## Density of states near the Fermi level, Fermi velocity and volume per atom for a set of crystals of two elements

The density of states near the Fermi level, Fermi velocity and volume per atom of 18 crystals of two elements were computed with SIESTA, using vdW-DF-C09, and are shown in the following table. The mean atomic mass is given by the formula of each crystal and was not computed.

| crystal | DOS within 0.2 eV of the Fermi level (states/eV per atom) | mean Fermi velocity (×10⁵ m/s) | mean atomic mass (u) | volume per atom (Å³) |
|---|---|---|---|---|
| Si3Pb (P3m1) | 0.2 | 3.93 | 73 | 24.77 |
| CaSi2 (fluorite) | 0.4 | 5.99 | 32 | 23.67 |
| GeSe2 (CdI2 type) | 0.3 | 4.21 | 77 | 22.18 |
| CaSi2 (R-3m) | 0.2 | 4.16 | 32 | 22.11 |
| CaSi2 (CdI2 type) | 0.2 | 6.46 | 32 | 21.16 |
| InAg (Imma) | 0.3 | 10.68 | 111 | 20.54 |
| ZrAl (P4/mmm) | 0.7 | 4.90 | 59 | 19.00 |
| SiGe (NiAs type) | 0.4 | 11.81 | 50 | 18.32 |
| InAg3 (Cu3Au type) | 0.3 | 12.54 | 110 | 17.80 |
| TiAl3 (I4/mmm) | 0.4 | 4.64 | 32 | 15.80 |
| Pt2Si (I4/mmm) | 0.2 | 10.84 | 139 | 15.59 |
| TiSi (NiAs type) | 0.6 | 4.91 | 38 | 14.79 |
| CoSe (NiAs type) | 1.1 | 3.01 | 69 | 14.62 |
| RhRe (P4/mmm) | 0.9 | 5.25 | 145 | 14.00 |
| TaC (zinc blende) | 0.4 | 6.93 | 96 | 13.84 |
| VIr3 (Cu3Au type) | 0.5 | 4.79 | 157 | 13.73 |
| Cu2Ir (CdI2 type) | 0.7 | 4.34 | 106 | 12.56 |
| WC (R3m) | 0.4 | 4.51 | 98 | 10.41 |

The Fermi velocity ranges from 3.01 ×10⁵ m/s for CoSe to 12.54 ×10⁵ m/s for InAg3. For this set of crystals, the Fermi velocity and the mean atomic mass appear to vary independently of each other.